Listed below are 7 crystals of space group Pnnm with their band gap, formation energy and lattice parameter a, all calculated with PBEsol in CP2K 2026.2.

| crystal | band gap (eV) | formation energy (eV/atom) | a (Å) |
|---|---|---|---|
| PtGe2 | 0.0 | −0.3825 | 5.813 |
| W2C | 0.0 | −0.1026 | 4.675 |
| WSb2 | 0.0 | 0.4826 | 6.506 |
| Cs2O | 0.9 | −0.9642 | 6.451 |
| CdCl2 | 2.6 | −1.1518 | 5.953 |
| ZnCl2 | 3.1 | −1.1236 | 5.704 |
| CaCl2 | 5.4 | −2.4672 | 6.157 |

Comparing lattice parameter a with band gap across the entries reveals no clear pattern.